Using PET-OMAD-S in UPET 0.3.1, the distance to the site's neighbours and change in volume per atom were calculated for 8 point defects in crystals that contain indium, and these values make up the table below.

<table>
<tr><th>crystal</th><th>crystal structure</th><th>defect</th><th>mean distance to neighbours (Å)</th><th>change in volume (%)</th></tr>
<tr><td>In5As3P2</td><td>R3m</td><td>C-doped, cell of 30 atoms</td><td>2.239</td><td>−2.8</td></tr>
<tr><td>In3Bi3S8</td><td>R-3m</td><td>Zn-doped, cell of 28 atoms</td><td>2.582</td><td>0.9</td></tr>
<tr><td>In2AsP</td><td>P3m1</td><td>Se-doped, cell of 36 atoms</td><td>2.725</td><td>0.4</td></tr>
<tr><td>CaIn2</td><td>P6_3/mmc</td><td>Sc-doped, cell of 36 atoms</td><td>3.418</td><td>−1.3</td></tr>
<tr><td>InCu7O4</td><td>C2/m</td><td>Mg-doped, cell of 24 atoms</td><td>1.923</td><td>0.4</td></tr>
<tr><td>InBi</td><td>P4/nmm</td><td>6.25% Sn</td><td>3.139</td><td>−0.8</td></tr>
<tr><td>ScInN2</td><td>R-3m</td><td>Ti-doped, cell of 32 atoms</td><td>2.170</td><td>−1.5</td></tr>
<tr><td>AlGaIn2Sb4</td><td>P-42m</td><td>25% Mg</td><td>2.752</td><td>−0.5</td></tr>
</table>

In this table, the change in volume per atom and the distance to the site's neighbours do not seem to be related in any clear way. The two ends of the range of distance to the site's neighbours are Sc-doped CaIn2, with the largest distance to the site's neighbours of 3.418 Å, and Mg-doped InCu7O4, with the smallest distance to the site's neighbours of 1.923 Å.